Maximum gap near the Fermi level, change in volume per atom and distance to the site's neighbours of germanium-doped crystals

The table lists the maximum gap near the Fermi level, change in volume per atom and distance to the site's neighbours of 10 germanium-doped crystals, calculated with r2SCAN in VASP.

| crystal | crystal structure | defect | max. gap near the Fermi level (eV) | change in volume (%) | mean distance to neighbours (Å) |
|---|---|---|---|---|---|
| PtS | P4_2/mmc | Ge-doped, cell of 32 atoms | 0.24 | 0.72 | 2.3840 |
| In4AsP3 | I-42m | Ge-doped, cell of 32 atoms | 0.41 | 0.73 | 2.6134 |
| Sc4C3 | I-43d | Ge-doped, cell of 28 atoms | 0.42 | 5.33 | 2.5105 |
| GaIn2P3 | P3m1 | Ge-doped, cell of 24 atoms | 0.90 | -0.98 | 2.4059 |
| CaMg2Bi2 | P-3m1 | Ge-doped, cell of 30 atoms | 1.06 | -1.79 | 2.8927 |
| B5As2P3 | Imm2 | Ge-doped, cell of 30 atoms | 1.23 | 0.99 | 2.0727 |
| In2O3 | R-3c | Ge-doped, cell of 30 atoms | 1.39 | -1.27 | 1.9745 |
| PbAs2O6 | P-31m | Ge-doped, cell of 27 atoms | 2.72 | -2.34 | 1.8987 |
| ScAlIn2O6 | R3 | Ge-doped, cell of 40 atoms | 3.08 | 1.56 | 1.9448 |
| MgSiO3 | Cmcm | Ge-doped, cell of 30 atoms | 5.27 | 2.11 | 1.8863 |

Crystals with a larger maximum gap near the Fermi level mostly have a smaller distance to the site's neighbours. Compare Ge-doped CaMg2Bi2 and Ge-doped PtS. The maximum gap near the Fermi level of Ge-doped CaMg2Bi2 is larger, 1.06 eV against 0.24 eV, yet its distance to the site's neighbours of 2.8927 Å is larger than the 2.3840 Å of Ge-doped PtS. At 5.27 eV, the maximum gap near the Fermi level of Ge-doped MgSiO3 is the largest in the set. Ge-doped PtS has the smallest, 0.24 eV.